# Table of densities of states near the Fermi level for crystals that contain yttrium

The table lists the densities of states near the Fermi level of 13 crystals that contain yttrium, calculated with PBEsol in Quantum ESPRESSO 7.5. All structures had been relaxed with PBE before these calculations. The column of mean atomic mass derives from composition alone.

| crystal | structure | DOS within 0.2 eV of the Fermi level (states/eV per atom) | mean atomic mass (u) |
|---|---|---|---|
| BaYAs | I4/mmm | 1.1 | 100.4 |
| Y2AlCo2As | P4mm | 0.9 | 66.3 |
| YCoO3 | cubic perovskite | 0.9 | 39.2 |
| YMn2Ge2C | P4/mmm | 0.7 | 59.3 |
| YCoPb5 | P4/mmm | 0.6 | 169.1 |
| YCoGe5 | P4/mmm | 0.6 | 73.0 |
| YSi | Cmcm | 0.5 | 58.5 |
| YZrS2 | R-3m | 0.5 | 61.1 |
| YNi2B2C | I4/mmm | 0.5 | 40.0 |
| YScTi2O6 | P3m1 | 0.4 | 32.6 |
| YPbPO | P4/mmm | 0.2 | 85.8 |
| YPbPS | P4/mmm | 0.1 | 89.8 |
| YPbPSe | P4/mmm | 0.0 | 101.5 |

Sorting by mean atomic mass gives no consistent order in density of states near the Fermi level. BaYAs and YPbPSe have nearly the same mean atomic mass, 100.4 u and 101.5 u, but clearly different densities of states near the Fermi level, 1.1 states/eV per atom and 0.0 states/eV per atom. The series YPbPO 0.2 states/eV per atom, YPbPS 0.1 states/eV per atom, YPbPSe 0.0 states/eV per atom shows a steady decline in density of states near the Fermi level down the group.